## Defect formation energy and maximum shift of a host atom of point defects in crystals that contain sulfur

The table below gives the calculated defect formation energy and maximum shift of a host atom of 15 point defects in crystals that contain sulfur, obtained with rev-vdW-DF2 in VASP.

| crystal | crystal structure | defect | defect formation energy (eV) | max. shift of a host atom (Å) |
|---|---|---|---|---|
| MoS2 | P6_3/mmc | S interstitial, cell of 25 atoms | 2.6 | 1.0 |
| TaMoSeS3 | P3m1 | S-on-Ta antisite, cell of 24 atoms | 4.2 | 0.3 |
| ZnCdHgS3 | C2 | S vacancy (site 4 of 4), cell of 23 atoms | 2.4 | 1.1 |
| CdPbSeS | R3m | S interstitial, cell of 29 atoms | 1.0 | 0.7 |
| W2TeSe2S | P3m1 | W vacancy (next to 3 Se and 3 Te), cell of 23 atoms | 3.0 | 0.4 |
| Ga2NiS4 | C2/m | Ga interstitial, cell of 29 atoms | 0.6 | 1.9 |
| PdPtSe2S2 | P-1 | S-on-Se antisite (next to 2 Pd and 1 Se), cell of 24 atoms | -0.2 | 0.1 |
| NiPS3 | C2/m | Ni-on-S antisite (site 2 of 2), cell of 30 atoms | 1.5 | 0.5 |
| GeSb2S4 | R3m | S vacancy (site 3 of 4), cell of 27 atoms | 1.7 | 0.3 |
| WMoTe2S2 | P3m1 | Li interstitial, cell of 25 atoms | -1.2 | 0.1 |
| Mo2SeS3 | P-6m2 | Mo-on-Se antisite, cell of 36 atoms | 4.5 | 0.1 |
| NbS2 | P6_3/mmc | N interstitial, cell of 25 atoms | 1.1 | 0.8 |
| WSeS | P-6m2 | W-on-Se antisite, cell of 24 atoms | 5.7 | 0.1 |
| TaNbSeS3 | P3m1 | Se vacancy, cell of 23 atoms | 2.1 | 0.4 |
| Sn2SeS3 | Cm | Se vacancy (site 2 of 2), cell of 23 atoms | 1.3 | 0.7 |

In this table there is no clear relation between defect formation energy and maximum shift of a host atom. Of these crystals, the W-on-Se antisite in WSeS has the highest defect formation energy, at 5.7 eV, whilst the Li interstitial in WMoTe2S2 has the lowest defect formation energy, at -1.2 eV.

Only neutral defects are considered, and atoms are exchanged with the pure elements.